The table lists elastic constant C33, elastic constant C12 and transverse speed of sound for 10 crystals of space group P4/mmm. All values were calculated with PET-OMAD-S in UPET 0.3.1.

```
crystal   C33 (GPa)  C12 (GPa)  transverse speed of sound (km/s)
TiSF2        294.94         15                              4.28
CsCaIBr2      40.84          9                              1.58
GaInTe2       81.16         40                              1.67
InPt5P       319.03        208                              1.89
TiTa4Mo5     289.26        157                              1.80
Be2PtRu      356.83        168                              2.85
TiTaC2       623.73        217                              4.13
GaInS2       102.09         53                              2.07
GaInSe2       92.34         49                              1.77
Al2CoRu      316.37        130                              3.98
```

Of all crystals in the table, TiSF2 has the highest transverse speed of sound, with 4.28 km/s. CsCaIBr2 has the lowest, with 1.58 km/s. Sorting by transverse speed of sound gives a rough picture of the elastic constant C33. Crystals with a higher transverse speed of sound mostly also have a higher elastic constant C33. The tendency does not hold for every pair. For TiSF2, the transverse speed of sound is higher than for Be2PtRu (4.28 km/s and 2.85 km/s), but the elastic constant C33 is lower (294.94 GPa and 356.83 GPa).